# Point defects in crystals that contain nitrogen compared by change in volume per atom and distance to the site's neighbours

None of the values below were measured. The change in volume per atom and distance to the site's neighbours of these 11 point defects in crystals that contain nitrogen were calculated with r2SCAN in VASP.

| crystal | crystal structure | defect | change in volume (%) | mean distance to neighbours (Å) |
|---|---|---|---|---|
| Sc5GaN6 | P4/mmm | 16.7% Si | 17.36 | 2.83 |
| TaNbCN | P3m1 | 25% Se | 8.02 | 2.44 |
| MgMoN2 | P6_3/mmc | In-doped, cell of 32 atoms | 2.57 | 2.22 |
| Zr3HfN4 | Pmmm | 8.33% Bi | 2.40 | 2.38 |
| Al2In2AsN3 | Pm | 8.33% O | 0.92 | 1.81 |
| Ta2N | P-31m | 11.1% O | 0.17 | 2.17 |
| NaNO3 | R-3c | Cd-doped, cell of 40 atoms | 0.10 | 2.34 |
| ZrHfN2 | P4/mmm | H-doped, cell of 32 atoms | -0.08 | 2.25 |
| HfN | rock salt | Co-doped, cell of 32 atoms | -0.93 | 2.26 |
| ZrN | rock salt | 12.5% Li | -1.73 | 2.32 |
| BaN2 | C2/c | 25% Zr | -12.75 | 2.55 |

Sc5GaN6 with 16.7% Si tops the list for distance to the site's neighbours with 2.83 Å, while Al2In2AsN3 with 8.33% O comes last with 1.81 Å. Set side by side, the distances to the site's neighbours and changes in volume per atom in the table do not follow each other in any obvious way.